### Calculated densities of states near the Fermi level of crystals of four elements

We calculated the densities of states near the Fermi level of 14 crystals of four elements with PBE, using GPAW with local orbitals. The values are collected below. Mean atomic masses come directly from the formulas, not from the calculations.

| crystal | structure | DOS within 0.2 eV of the Fermi level (states/eV per atom) | mean atomic mass (u) |
|---|---|---|---|
| Mn4AlGaC4 | C2/m | 0.666 | 36 |
| Si3GeSnC3 | Pmm2 | 0.155 | 39 |
| NbInS2O2 | Cmmm | 0.261 | 51 |
| TaSi3SnC3 | Pmm2 | 0.344 | 52 |
| MnCu2SnS4 | I-42m | 0.126 | 54 |
| Si2Ge2SnC | P3m1 | 0.269 | 55 |
| CaAl2InAs | P3m1 | 0.388 | 57 |
| GaCuSeS | P3m1 | 0.276 | 61 |
| Co3PtSi3Ge | R3 | 0.462 | 66 |
| ZrNbPb2O6 | Pmm2 | 0.274 | 69 |
| TaNbCN | P3m1 | 0.409 | 75 |
| MnIrBi2O6 | P4mm | 0.362 | 76 |
| Ga2InSb2As | P3m1 | 0.074 | 95 |
| K2HgSnI6 | P4/mmm | 0.141 | 116 |

Mn4AlGaC4 has the highest density of states near the Fermi level, at 0.666 states/eV per atom. Ga2InSb2As has the lowest, at 0.074 states/eV per atom. We see no clear link between the mean atomic mass and the density of states near the Fermi level among these crystals.